# Table of minimum optical phonon frequency, density, maximum zone-centre phonon frequency without LO shift and lattice parameter a for crystals of space group Pmm2 that contain nitrogen

The table lists the minimum optical phonon frequency, density, maximum zone-centre phonon frequency without LO shift and lattice parameter a of 8 crystals of space group Pmm2 that contain nitrogen, calculated with PBEsol in the unnamed code.

| crystal | min. optical phonon at Γ (cm⁻¹) | density (g/cm³) | max. phonon at Γ, no LO shift (cm⁻¹) | a (Å) |
|---|---|---|---|---|
| Al2GaInN4 | 118.85 | 5.18 | 702 | 3.2146 |
| GaSbAsN | 83.60 | 6.10 | 437 | 3.5122 |
| ZrHfTi2N4 | 151.51 | 8.35 | 684 | 3.0372 |
| HfTi2MoN4 | 181.51 | 8.91 | 694 | 2.9430 |
| WMoSiN | 130.20 | 10.61 | 536 | 2.7808 |
| Ta2NbVN4 | 188.42 | 11.51 | 661 | 2.8892 |
| NbWCN | 203.63 | 11.95 | 670 | 2.8390 |
| Ta2WMoN4 | 75.68 | 14.06 | 605 | 2.8539 |

The lattice parameter a ranges from 2.7808 Å for WMoSiN to 3.5122 Å for GaSbAsN. On the whole, the density and the lattice parameter a move in opposite directions: where the density is higher, the lattice parameter a is mostly smaller. Not every pair follows the tendency. Ta2WMoN4 has the higher density (14.06 g/cm³, compared with 10.61 g/cm³ for WMoSiN), yet its lattice parameter a is larger (2.8539 Å, compared with 2.7808 Å). Averaged over the 3 crystals that contain tungsten, the lattice parameter a comes to 2.8246 Å, compared with 3.1192 Å for the rest.